Calculated maximum zone-centre phonon frequency without LO shift, formation energy and minimum optical phonon frequency for crystals of space group R3m that contain oxygen

For 13 crystals of space group R3m that contain oxygen I give here the maximum zone-centre phonon frequency without LO shift, formation energy and minimum optical phonon frequency. The values come from my own calculations with MACE-MPA-0+D3(BJ), run in MACE 0.3.16.

```
crystal,"max. phonon at Γ, no LO shift (cm⁻¹)",formation energy (eV/atom),min. optical phonon at Γ (cm⁻¹)
RbNaCl2O8,1119.05,-0.8007,-129
MgScGaO4,634.36,-2.9100,115
AgAuI2O8,757.47,-0.1342,-120
Zn3CdO4,567.67,-1.4342,42
AgAuBr2O8,789.54,0.2943,-68
Mg2ZnCdO4,558.81,-2.1268,96
AlAgPt3O8,628.90,-0.9301,95
Sc2Zn2CdO6,636.57,-2.4101,39
ScZnAlO4,751.17,-2.6673,92
InAgPt3O8,558.70,-0.7758,85
ZnSiO3,683.78,-1.8494,77
ScAlO3,691.03,-3.1038,114
Zn4Se3O,494.54,-0.7728,-90
```

No crystal here exceeds the formation energy of AgAuBr2O8, which is 0.2943 eV/atom, and none falls below that of ScAlO3, which is -3.1038 eV/atom. On the whole, the minimum optical phonon frequency is lower where the formation energy is higher.

The tendency does not hold for AlAgPt3O8 and Sc2Zn2CdO6: with -0.9301 eV/atom the formation energy of AlAgPt3O8 is higher than the -2.4101 eV/atom of Sc2Zn2CdO6, while the minimum optical phonon frequency of AlAgPt3O8, 95 cm⁻¹, is higher than that of Sc2Zn2CdO6, 39 cm⁻¹. Likewise, AgAuBr2O8 runs against the tendency when set beside RbNaCl2O8: its formation energy is higher (0.2943 eV/atom against -0.8007 eV/atom), while its minimum optical phonon frequency is higher (-68 cm⁻¹ against -129 cm⁻¹). Compare InAgPt3O8 and Zn4Se3O: similar formation energy, -0.7758 eV/atom and -0.7728 eV/atom, but distinctly different minimum optical phonon frequency, 85 cm⁻¹ and -90 cm⁻¹. In the table of phonon frequencies, a negative value stands for an imaginary frequency. Where one appears, I take it to mean that the structure is not stable in this form.